This section reports density and mean nearest-neighbour distance of 19 crystals that contain palladium, computed with rev-vdW-DF2 in Quantum ESPRESSO 7.5. The mean atomic mass requires no calculation beyond the formula of each crystal.

| crystal | density (g/cm³) | mean atomic mass (u) | mean nearest-neighbour distance (Å) |
|---|---|---|---|
| PdSeS (P2_1/c) | 5.92 | 72 | 2.302 |
| PdPtSe4 (P2_1/c) | 7.63 | 103 | 2.443 |
| AuPd (P4/mmm) | 15.55 | 152 | 2.838 |
| PdGeS3 (C2/m) | 4.25 | 55 | 2.271 |
| AlPd (CsCl type) | 7.72 | 67 | 2.652 |
| HfPdSe4 (P2/m) | 7.29 | 100 | 2.588 |
| PdTe2 (CdI2 type) | 8.05 | 121 | 2.739 |
| Au3Pd (Cu3Au type) | 17.19 | 174 | 2.877 |
| PdPtSe2 (R3m) | 9.69 | 115 | 2.457 |
| PdTe2 (Pa-3) | 8.09 | 121 | 2.755 |
| Pd2Se3S (P2_1) | 6.39 | 80 | 2.357 |
| PdBrCl (Cc) | 4.84 | 74 | 2.378 |
| PdWSeS3 (P3m1) | 6.76 | 78 | 2.435 |
| PdP6H12O4 (C2/m) | 1.99 | 16 | 1.485 |
| PdGeTe3 (C2/m) | 6.17 | 112 | 2.630 |
| PdSe2O5 (C2/c) | 4.87 | 43 | 1.770 |
| TiPdTe4 (P-3m1) | 6.98 | 111 | 2.748 |
| AuPd3 (Cu3Au type) | 13.73 | 129 | 2.805 |
| PdCl2 (R-3m) | 4.72 | 59 | 2.521 |

In this table the mean nearest-neighbour distance is largest for Au3Pd and smallest for PdP6H12O4, with values of 2.877 Å and 1.485 Å. A larger mean nearest-neighbour distance mostly goes with a higher mean atomic mass in this set. AlPd and PdPtSe4 do not follow this tendency. AlPd has the larger mean nearest-neighbour distance (2.652 Å against 2.443 Å), but its mean atomic mass (67 u) is lower than that of PdPtSe4 (103 u).